### Crystals that contain silver and their calculated band gaps

This entry collects the band gaps of 9 crystals that contain silver. The values are results of rSCAN calculations performed with Quantum ESPRESSO 7.5. Before these calculations, the structures were relaxed with a different method, PBEsol. The mean atomic mass given in the table is determined by the composition alone and does not derive from the calculations.

```
crystal,structure,band gap (eV),mean atomic mass (u)
LiAgCl2,P4/mmm,1.90,46
AgNbO3,R3c,2.19,50
NaAgCl2,P4/mmm,1.86,50
AgH,wurtzite,1.07,54
RbAgCl2,P4/mmm,1.97,66
Cs2AgAuCl6,I4/mmm,0.60,78
FeAg,P4/mmm,0.00,82
La2CuAgSi2,P-6m2,0.00,84
AgBr,rock salt,1.17,94
```

As a rule, the mean atomic mass and the band gap move in opposite directions in this table, although individual crystals may depart from this. The tendency does not hold for RbAgCl2 and NaAgCl2. With a mean atomic mass of 66 u, RbAgCl2 lies above NaAgCl2 at 50 u, yet the band gap of RbAgCl2 is larger, with 1.97 eV against 1.86 eV.